## Results for point defects in crystals that contain selenium: density of states near the Fermi level and distance to the site's neighbours

For 14 point defects in crystals that contain selenium, the density of states near the Fermi level and distance to the site's neighbours given here were obtained from calculations with rev-vdW-DF2, performed in Quantum ESPRESSO.

| crystal | crystal structure | defect | DOS within 0.4 eV of the Fermi level (states/eV per atom) | mean distance to neighbours (Å) |
|---|---|---|---|---|
| SiPbSe3 | R3m | 25% Ga | 0.143 | 2.32 |
| Pt3Se5S | Cm | As-doped, cell of 27 atoms | 0.255 | 2.54 |
| TiSn2Se3S3 | P3m1 | 25% Bi | 0.276 | 2.80 |
| NbMoTeSe3 | P3m1 | Fe-doped, cell of 24 atoms | 0.285 | 2.56 |
| ZrSe3 | P2_1/m | 12.5% La | 0.304 | 3.02 |
| MoTeSe | Pm | Br-doped, cell of 24 atoms | 0.350 | 2.72 |
| NbW3SeS7 | P3m1 | 4.76% Sb | 0.352 | 2.80 |
| TaWSe4 | P-6m2 | Te-doped, cell of 24 atoms | 0.367 | 2.78 |
| NbMoSe4 | P-6m2 | W-doped, cell of 24 atoms | 0.402 | 2.55 |
| HfPtSe4 | P-3m1 | 25% Sb | 0.454 | 2.66 |
| TiPbSe2S2 | P3m1 | V-doped, cell of 24 atoms | 0.470 | 2.43 |
| TiMoSe2S2 | P3m1 | 25% As | 0.509 | 2.56 |
| Pd2Se3S | Pc | 16.7% As | 0.525 | 2.50 |
| NbWSe3S | P3m1 | 16.7% As | 0.610 | 2.57 |

- The distance to the site's neighbours ranges from 2.32 Å for SiPbSe3 with 25% Ga to 3.02 Å for ZrSe3 with 12.5% La.
- The values given here reveal no systematic dependence of the density of states near the Fermi level on the distance to the site's neighbours.
- With distances to the site's neighbours of 2.55 Å and 2.57 Å, W-doped NbMoSe4 and NbWSe3S with 16.7% As are nearly alike in this respect. Their densities of states near the Fermi level, however, are 0.402 states/eV per atom and 0.610 states/eV per atom respectively.